The table holds 12 crystals that contain indium. It lists their minimum direct gaps. SIESTA was used to compute these with PW91. The geometry of each crystal was first relaxed with PBE. The mean atomic mass is a property of the formula. The calculations do not produce it.

| crystal | structure | mean atomic mass (u) | minimum direct gap (eV) |
|---|---|---|---|
| InAu7O4 | C2/m | 129.80 | 0.64 |
| MgIn2Se4 | spinel | 81.40 | 0.75 |
| LuInO3 | I4/mcm | 67.56 | 1.65 |
| In2O3 | Ia-3 | 55.53 | 0.88 |
| Ga2InN3 | Cmc2_1 | 49.38 | 0.92 |
| YScInN3 | P-3m1 | 48.45 | 0.96 |
| ScInN2 | Pmmn | 46.95 | 1.76 |
| ScAlInN3 | P3m1 | 38.13 | 2.25 |
| AlInO3 | Cm | 37.96 | 1.53 |
| Al2GaInN4 | Pm | 36.82 | 1.69 |
| Sc2AlInO6 | R3 | 32.77 | 3.64 |
| Al5In2BN8 | P3m1 | 30.46 | 1.03 |

The minimum direct gap mostly falls as the mean atomic mass grows. A few crystals may break this pattern. An exception: ScInN2 has a mean atomic mass of 46.95 u, above the 30.46 u of Al5In2BN8. Its minimum direct gap, 1.76 eV, is larger than the 1.03 eV of Al5In2BN8.